I used VASP 6.6.1 with revTPSS to calculate the minimum direct gaps of 14 crystals that contain gallium. The table collects the results. Before the calculations, the crystal structures had been relaxed with r2SCAN. The column with the mean atomic mass is taken from the formula, not from the calculations.

```
crystal            minimum direct gap (eV)  mean atomic mass (u)
Ca5Ga2As6 (Pbam)                      0.17                    61
Al2GaIn3N6 (P3m1)                     0.17                    46
AlGa2Sb2As (Imm2)                     0.31                    81
Sc4GaIn2N7 (I4mm)                     0.34                    41
GaBAs2 (Cm)                           0.35                    58
Al3Ga2InAs6 (Pm)                      1.07                    65
Al3Ga2InP6 (Pm)                       1.53                    43
Al2GaAs2P (Imm2)                      1.74                    51
Ga2O3 (C2/m)                          2.42                    37
ScGa2InO6 (P-3m1)                     2.44                    40
Ga2O3 (Ia-3)                          2.65                    37
Al3GaCd2S8 (C2)                       2.80                    45
Sc3GaO6 (R3)                          4.58                    30
GaPO4 (I-4)                           5.43                    27
```

- Averaged over the 5 crystals that contain oxygen, the minimum direct gap is 3.50 eV. For the rest it is 0.94 eV.
- Where the minimum direct gap is larger, the mean atomic mass tends to be lower.
- I note Al3Ga2InAs6 and Al2GaIn3N6 as one departure from the rule. The minimum direct gap of Al3Ga2InAs6 (1.07 eV) is larger than that of Al2GaIn3N6 (0.17 eV), and still its mean atomic mass, 65 u, is higher than 46 u.

Calculations of this kind do not show whether all of these crystals can be made, and some of them exist only on paper.